Results for tin-doped crystals, gap between filled and empty levels and maximum atomic spin moment

The table lists gap between filled and empty levels and maximum atomic spin moment for 7 tin-doped crystals, all calculated with LDA in GPAW 26.7.0. Before these calculations, all crystal structures had been relaxed with r2SCAN.

```
crystal,crystal structure,defect,gap between filled and empty levels (eV),max. spin moment of an atom (μB)
LiAsF6,R-3,"Sn-doped, cell of 32 atoms",0.00,0.094
NbPO5,P4/nmm,"Sn-doped, cell of 28 atoms",0.00,0.370
LiIO3,P6_3,"Sn-doped, cell of 30 atoms",0.00,0.122
CdSb2O6,P-31m,"Sn-doped, cell of 27 atoms",0.00,0.060
BiSb3Br4O4,–,"Sn-doped, sheet, cell of 24 atoms",0.10,0.244
LuAl2BiO6,R3,"Sn-doped, cell of 40 atoms",0.14,0.262
MnGa2S4,I-4,"Sn-doped, cell of 35 atoms",0.38,4.077
```

Range of maximum atomic spin moment: from 0.060 μB for Sn-doped CdSb2O6 up to 4.077 μB for Sn-doped MnGa2S4. There is a general tendency for a larger maximum atomic spin moment to come with a larger gap between filled and empty levels. An exception is Sn-doped NbPO5 against Sn-doped BiSb3Br4O4. Its maximum atomic spin moment is larger (0.370 μB against 0.244 μB), yet its gap between filled and empty levels is smaller (0.00 eV against 0.10 eV).